### A table of maximum atomic spin moment and outward shift of the neighbours for point defects in crystals that contain oxygen

Below are 9 point defects in crystals that contain oxygen with their maximum atomic spin moment and outward shift of the neighbours, calculated with PBE+D3(BJ) using VASP.

```
crystal,crystal structure,defect,max. spin moment of an atom (μB),mean outward shift of neighbours (Å)
LaIO,P4/nmm,"I vacancy, cell of 23 atoms",0.1,-0.01
ZnAl2SiO6,P-3m1,"Zn vacancy, cell of 39 atoms",0.2,0.03
Hg2SiO4,Fddd,"Hg vacancy, cell of 27 atoms",0.3,0.15
NaBH8O7,P-1,"H vacancy (site 2 of 8), cell of 33 atoms",0.5,-0.27
NiO2,P-3m1,"Ni vacancy, −0.5% biaxial strain in the (0001) plane, cell of 26 atoms",0.5,0.10
AlHO2,Cmc2_1,"H vacancy, +0.8% biaxial strain in the (010) plane, cell of 31 atoms",0.5,0.08
CdH2O2,P-3m1,"H vacancy, cell of 29 atoms",0.5,-0.04
Si3As2O9,P6_3/m,"As vacancy, cell of 27 atoms",0.7,-0.22
LiInO2,P4/nmm,"In vacancy, +1.5% biaxial strain in the (001) plane, cell of 31 atoms",0.8,0.28
```

Knowing the maximum atomic spin moment of a crystal in this table says little about its outward shift of the neighbours. The range of outward shift of the neighbours runs from −0.27 Å for the H vacancy in NaBH8O7 up to 0.28 Å for the In vacancy in LiInO2.